Volume per atom and effective electron mass of crystals that contain zinc

Quantum ESPRESSO 7.5 was used with PBE for all entries. The table holds volume per atom and effective electron mass. It covers 9 crystals that contain zinc.

| crystal | structure | volume per atom (Å³) | electron mass (mₑ) |
|---|---|---|---|
| MgZnSe2 | R3m | 25.15 | 0.129 |
| Zn6Te2Se3S | P3m1 | 24.86 | 0.084 |
| Zn3CdSe2S2 | Cmm2 | 23.23 | 0.114 |
| Zn2Be2SeS3 | P3m1 | 18.07 | 0.239 |
| MgZn2CdO4 | P3m1 | 13.34 | 0.151 |
| Zn2GaInO5 | P6_3/mmc | 12.18 | 0.184 |
| MgZnAl4O8 | F-43m | 9.77 | 0.356 |
| ZnBe5O6 | Cm | 7.82 | 0.587 |
| MgZnFeH6 | F-43m | 7.04 | 0.895 |

MgZnFeH6 has the largest effective electron mass in the table, at 0.895 mₑ. Zn6Te2Se3S has the smallest, at 0.084 mₑ. The effective electron mass and the volume per atom tend to move in opposite directions. A larger effective electron mass usually comes with a smaller volume per atom. MgZnSe2 and Zn6Te2Se3S break this trend. MgZnSe2 has the larger effective electron mass of the two, 0.129 mₑ against 0.084 mₑ. Yet its volume per atom is larger: 25.15 Å³ against 24.86 Å³. 4 of the crystals contain selenium. Their mean effective electron mass is 0.142 mₑ. For the others it is 0.435 mₑ.